### Calculated distance to the site's neighbours and change in volume per atom for point defects in crystals that contain tin

Listed here are 7 point defects in crystals that contain tin together with their distance to the site's neighbours and change in volume per atom, each obtained from a GFN1-xTB calculation in tblite 0.8.0.

| crystal | crystal structure | defect | mean distance to neighbours (Å) | change in volume (%) |
|---|---|---|---|---|
| SiGe2Sn | P3m1 | As-doped, cell of 36 atoms | 2.604 | -0.3 |
| Ge5Sn | C2/m | 25% As | 2.548 | -1.3 |
| Si5Sn | I-4m2 | Bi-doped, cell of 30 atoms | 2.671 | 0.5 |
| Si3Sn | Fmm2 | 12.5% Ga | 2.538 | -0.4 |
| Ge3Sn | P6_3mc | 25% Al | 2.553 | -0.7 |
| Si3Ge3Sn2 | P3m1 | 16.7% As | 2.459 | 0.5 |
| Sn | diamond | Si-doped, cell of 32 atoms | 2.624 | -1.5 |

Separating out the 4 crystals that contain silicon gives a mean change in volume per atom of 0.1 % for that group and -1.2 % for the remainder. Across these crystals, knowing the distance to the site's neighbours says little about the change in volume per atom.